The following table summarizes the distance to the site's neighbours, gap between filled and empty levels and change in volume per atom calculated for 6 point defects in crystals that contain cadmium, where every calculation used SG4 in VASP.

```
crystal,crystal structure,defect,mean distance to neighbours (Å),gap between filled and empty levels (eV),change in volume (%)
BeCdGe2P4,I-4,"Ga-doped, cell of 40 atoms",2.36,0.00,-0.1
CdAg2SnSeS3,Cm,8.33% Cl,2.77,0.00,1.2
CdAg2SnSe2S2,Fmm2,"As-doped, cell of 32 atoms",2.56,0.00,0.4
CdAs2,I4_122,"Zn-doped, cell of 24 atoms",2.54,0.26,-2.2
CdCu2SiS4,Pmn2_1,"Ge-doped, cell of 32 atoms",2.24,0.95,0.8
In2CdO4,spinel,"Ga-doped, cell of 56 atoms",2.04,0.96,-1.2
```

A smaller distance to the site's neighbours is mostly found in crystals whose gap between filled and empty levels is larger. Not all pairs follow the trend. For Zn-doped CdAs2, the gap between filled and empty levels is larger than for Ga-doped BeCdGe2P4 (0.26 eV against 0.00 eV), while the distance to the site's neighbours of Zn-doped CdAs2 (2.54 Å) is larger than that of Ga-doped BeCdGe2P4 (2.36 Å).